Table of density and mean nearest-neighbour distance for crystals of the Cu3Au type

This table holds 11 crystals of the Cu3Au type. Each row gives the density and mean nearest-neighbour distance, calculated with SevenNet-l3i5 in SevenNet.

```
crystal	density (g/cm³)	mean nearest-neighbour distance (Å)
NbIr3	18.30	2.78
Pd3Pt	13.81	2.80
ErTl3	12.00	3.37
TaAg3	11.72	2.93
Ni3Pd	9.66	2.58
InAg3	9.53	3.00
Fe3Pd	8.73	2.64
Mn3Sb	8.59	2.70
AlNi3	7.49	2.52
LaSn3	7.37	3.40
Ti3Sn	6.02	2.95
```

We find no clear link between the density and the mean nearest-neighbour distance in these crystals. A similar density does not mean a similar mean nearest-neighbour distance. AlNi3 has 7.49 g/cm³ and LaSn3 has 7.37 g/cm³, but the mean nearest-neighbour distance is 2.52 Å for AlNi3 and 3.40 Å for LaSn3. At the top of the mean nearest-neighbour distance scale stands LaSn3, with 3.40 Å. At the bottom stands AlNi3, with 2.52 Å.